Computed values: maximum atomic spin moment and density of states near the Fermi level of point defects in crystals that contain iron

This table holds calculated maximum atomic spin moment and density of states near the Fermi level for 13 point defects in crystals that contain iron. The method was r2SCAN, run in VASP. Structural relaxation was done first, with PBE, not with the method used for the values here.

```
crystal,crystal structure,defect,max. spin moment of an atom (μB),DOS within 0.4 eV of the Fermi level (states/eV per atom)
SrFeO3,cubic perovskite,25% La,3.4,0.20
Na4ZnFe3As4,Pmm2,25% Pb,3.1,0.39
FeCoSi,P-3m1,"25% Ga, −1.2% biaxial strain in the (0001) plane",3.0,0.37
Fe3Ni2,P4/mmm,25% Co,2.9,0.71
Fe,I4/mmm,"12.5% Ni, +3% biaxial strain in the (001) plane",2.8,0.63
FeNiN,P4/mmm,"Fe-on-Ni antisite, cell of 24 atoms",2.8,0.66
FeAgAs,P4/nmm,"Ag-on-As antisite, cell of 24 atoms",2.7,0.62
FeNiB,Amm2,"Pd-doped, cell of 24 atoms",2.6,0.58
FeSn,P6/mmm,"Al-doped, cell of 36 atoms",2.5,0.48
Al2Fe3Mo3C2,P-4m2,16.7% Cr,2.4,0.71
HfFe2,cubic Laves,"Zn-doped, cell of 24 atoms",2.3,0.56
FeMoSbP,Pm,25% W,1.8,0.64
FeSi2,P4/mmm,"B interstitial, cell of 25 atoms",1.0,0.33
```

The maximum atomic spin moment says little about the density of states near the Fermi level here. The two do not follow each other in any clear way. The largest maximum atomic spin moment belongs to SrFeO3 with 25% La, with 3.4 μB. The smallest maximum atomic spin moment belongs to the B interstitial in FeSi2, with 1.0 μB.